# Band gap and mean nearest-neighbour distance in crystals that contain thallium, calculated values

The table lists the band gap and mean nearest-neighbour distance of 9 crystals that contain thallium, calculated with rSCAN in GPAW 26.7.0.

```
crystal,band gap (eV),mean nearest-neighbour distance (Å)
TlI (rock salt),2.4,3.520
TlBr (rock salt),2.4,3.333
LuTl3 (Cu3Au type),0.0,3.314
TlCl (rock salt),2.6,3.204
YTlTe2 (I4/mcm),1.4,3.155
InTlTe2 (I4/mcm),0.9,3.028
TlSe (P6_3/mmc),0.0,2.913
TlCuTe2 (P-4m2),0.0,2.663
TlCuS2 (P-4m2),0.0,2.375
```

At 3.520 Å, the mean nearest-neighbour distance of TlI is the largest in the table. That of TlCuS2, at 2.375 Å, is the smallest. Where the band gap is larger, the mean nearest-neighbour distance is usually larger as well. InTlTe2 has a larger band gap than LuTl3 (0.9 eV against 0.0 eV). Its mean nearest-neighbour distance, at 3.028 Å, is nevertheless smaller than the 3.314 Å of LuTl3. Down one group of the periodic table, the mean nearest-neighbour distance rises at every step: TlCl 3.204 Å, TlBr 3.333 Å, TlI 3.520 Å.